**Computed lattice parameter a and band gap for crystals of space group P3m1 that contain sulfur**

Listed below are the lattice parameter a and band gap of 11 crystals of space group P3m1 that contain sulfur, as calculated with optB88-vdW in CP2K. Of the listed quantities, only the mean atomic mass is not a calculated result, since the formula fixes it.

| crystal | mean atomic mass (u) | a (Å) | band gap (eV) |
|---|---|---|---|
| BaHfS3 | 82.4 | 4.4873 | 1.46 |
| BaZrS3 | 64.9 | 4.5300 | 1.21 |
| BaTiS3 | 56.3 | 4.3811 | 0.67 |
| Hf2SeS3 | 88.7 | 3.6673 | 0.66 |
| PtSnSeS3 | 81.5 | 3.6980 | 0.50 |
| W4TeSe4S3 | 106.3 | 3.3165 | 0.43 |
| Mo3Se5S | 79.4 | 3.3519 | 0.00 |
| Zr2SeS3 | 59.6 | 3.6136 | 0.00 |
| TiW2MoS8 | 64.0 | 3.2230 | 0.00 |
| Hf2TeSe2S | 112.4 | 3.7776 | 0.00 |
| NbMoSeS3 | 60.7 | 3.3075 | 0.00 |

In the series BaTiS3 0.67 eV, BaZrS3 1.21 eV, BaHfS3 1.46 eV, only one element changes, moving down its group, and the band gap rises step by step. Sorting by lattice parameter a brings out a trend: the band gap is mostly larger where the lattice parameter a is larger, even if not in every case. For Hf2TeSe2S and W4TeSe4S3 the tendency is reversed: lattice parameter a 3.7776 Å against 3.3165 Å, band gap 0.00 eV against 0.43 eV, so Hf2TeSe2S has the larger lattice parameter a but the smaller band gap.